**A table of defect formation energy, density of states near the Fermi level and maximum shift of a host atom for point defects in crystals that contain aluminium**

Calculations with LDA in CP2K 2026.2 provide the defect formation energy, density of states near the Fermi level and maximum shift of a host atom of the 9 point defects in crystals that contain aluminium gathered in the table below.

```
crystal    crystal structure                                               defect  defect formation energy (eV)  DOS within 0.4 eV of the Fermi level (states/eV per atom)  max. shift of a host atom (Å)
Al3Ga3PN5               P3m1                    Al interstitial, cell of 37 atoms                          3.30                                                      0.099                          1.055
Al2InPN2                P3m1  N vacancy (next to 3 Al and 1 In), cell of 23 atoms                          3.48                                                      0.174                          0.382
Al2Cu           antifluorite                     C interstitial, cell of 25 atoms                          3.06                                                      0.287                          0.433
AlAg                    R-3m                    Ag interstitial, cell of 33 atoms                          2.47                                                      0.312                          0.597
ScAl3             Cu3Au type                     N interstitial, cell of 33 atoms                         −1.20                                                      0.339                          0.115
Al                       fcc                     O interstitial, cell of 28 atoms                         −3.98                                                      0.365                          0.136
Al3Ga2                  Immm                     H interstitial, cell of 36 atoms                          0.31                                                      0.370                          0.177
Al3Co                 P4/mmm                         Co vacancy, cell of 31 atoms                          1.46                                                      0.462                          0.139
CaAl2            cubic Laves                         Al vacancy, cell of 23 atoms                          1.51                                                      0.494                          0.053
```

- The maximum shifts of a host atom range from 0.053 Å for the Al vacancy in CaAl2 up to 1.055 Å for the Al interstitial in Al3Ga3PN5.
- The density of states near the Fermi level and the maximum shift of a host atom tend to run in opposite directions: where the density of states near the Fermi level is higher, the maximum shift of a host atom is mostly smaller.
- Compare the Ag interstitial in AlAg and the N vacancy in Al2InPN2. Although the density of states near the Fermi level of the Ag interstitial in AlAg is higher (0.312 states/eV per atom against 0.174 states/eV per atom), its maximum shift of a host atom (0.597 Å) is larger than the 0.382 Å of the N vacancy in Al2InPN2.

Throughout, the defects carry no charge, and their energies are referred to the pure elements as the source and sink of atoms.